### Volume per atom and band gap of crystals that contain aluminium

Below you will find 10 crystals that contain aluminium, each with its volume per atom and band gap as calculated in SIESTA with PBE+D3.

```
crystal            volume per atom (Å³)  band gap (eV)
AlIn2P3 (P3m1)                    24.38            1.2
Al4SbAsP2 (P-42m)                 23.61            0.6
LaAlSi (I4_1md)                   22.41            0.0
Al3GaP4 (P-43m)                   20.82            1.6
AlInP2 (R3m)                      23.35            1.4
Mg3Al2O6 (R3m)                    10.74            3.5
AlGa3P4 (P3m1)                    20.89            1.5
AlGaIn2N4 (Pm)                    13.47            0.8
AlGaInSb3 (Cm)                    31.82            0.0
AlN (zinc blende)                 10.57            3.3
```

The volume per atom is largest for AlGaInSb3 (31.82 Å³) and smallest for AlN (10.57 Å³). On the whole, the band gap goes down as the volume per atom goes up: where the volume per atom is larger, the band gap is mostly smaller. The tendency does not hold for AlIn2P3 and LaAlSi. Although AlIn2P3 has a larger volume per atom (24.38 Å³ against 22.41 Å³), its band gap (1.2 eV) is larger than that of LaAlSi (0.0 eV). Another pair that does not fit is AlInP2 and AlGaIn2N4. Although AlInP2 has the larger volume per atom, at 23.35 Å³ versus 13.47 Å³, its band gap is larger: 1.4 eV against 0.8 eV for AlGaIn2N4.